Overview of the calculated density of states near the Fermi level and substitution energy of point defects in crystals that contain platinum

Listed below are the density of states near the Fermi level and substitution energy of 16 point defects in crystals that contain platinum, as calculated with rev-vdW-DF2 in VASP.

```
crystal      crystal structure                      defect  DOS within 0.4 eV of the Fermi level (states/eV per atom)  substitution energy (eV)
ZrPtSe2S2                 P3m1  Ta-doped, cell of 24 atoms                                                      0.215                       1.8
TiPtTe2Se2               P-3m1  Rh-doped, cell of 24 atoms                                                      0.627                      -0.2
Pt3Se5S                     Cm  Sb-doped, cell of 27 atoms                                                      0.281                       0.0
HfPtSe4                  P-3m1   P-doped, cell of 24 atoms                                                      0.231                       0.7
PtMoTeSe3                 P3m1   I-doped, cell of 24 atoms                                                      0.514                       0.3
PtSnSe4                  P-3m1  Sb-doped, cell of 24 atoms                                                      0.271                       0.6
Pt5Se7S3                  P3m1  As-doped, cell of 45 atoms                                                      0.252                       0.1
TiPtS4                   P-3m1  Ta-doped, cell of 24 atoms                                                      0.294                       0.8
PtSeS                    P-3m1  In-doped, cell of 24 atoms                                                      0.233                       0.0
Pt3Te2Se2S2               P3m1  As-doped, cell of 36 atoms                                                      0.316                       0.2
Pt4Se5S3                  P3m1   I-doped, cell of 36 atoms                                                      0.314                       0.8
TaPtSe4                  P-3m1   P-doped, cell of 24 atoms                                                      0.444                       0.6
PtSe2                CdI2 type  Au-doped, cell of 27 atoms                                                      0.339                       1.3
Pt2TeSeS2                 P3m1  Sb-doped, cell of 24 atoms                                                      0.258                      -0.2
ZrPt2Se6                 P-3m1  Ta-doped, cell of 36 atoms                                                      0.267                       2.0
Pt3TeSe5                  P3m1  Ga-doped, cell of 36 atoms                                                      0.270                      -0.4
```

The highest density of states near the Fermi level in the table is found for Rh-doped TiPtTe2Se2 (0.627 states/eV per atom), and the lowest density of states near the Fermi level for Ta-doped ZrPtSe2S2 (0.215 states/eV per atom). A clear correlation between substitution energy and density of states near the Fermi level is not found in the present data. The 5 crystals that contain tellurium have a mean density of states near the Fermi level of 0.397 states/eV per atom, compared with 0.286 states/eV per atom for the remaining crystals. The defects are treated as neutral, and their energies refer to atoms exchanged with the pure elements.